# Crystals that contain tungsten: densities of states near the Fermi level

Below are densities of states near the Fermi level of 9 crystals that contain tungsten. We calculated them with VASP at the revTPSS level. The crystal structures were relaxed beforehand with PBEsol. Note on the mass column: these values come from the formulas, not from the calculations.

| crystal | structure | mean atomic mass (u) | DOS within 0.2 eV of the Fermi level (states/eV per atom) |
|---|---|---|---|
| Ta3Ru5W2 | P4/mmm | 142 | 1.02 |
| Ta3Al5W2 | P4/mmm | 105 | 0.56 |
| WMoC | P3m1 | 97 | 0.46 |
| ZrHf2WN4 | P-3m1 | 86 | 0.45 |
| WMoN2 | P-6m2 | 77 | 0.52 |
| WMoN2 | P-3m1 | 77 | 0.43 |
| Al5RuW2 | P4/mmm | 75 | 0.56 |
| TaNbWSi6 | Fmm2 | 70 | 0.26 |
| TaAl6W | C2/m | 66 | 0.41 |

Where the mean atomic mass is higher, the density of states near the Fermi level is usually higher too. An example against the trend: ZrHf2WN4 has a mean atomic mass of 86 u, Al5RuW2 one of 75 u. The density of states near the Fermi level of ZrHf2WN4 is 0.45 states/eV per atom, which is lower than 0.56 states/eV per atom for Al5RuW2.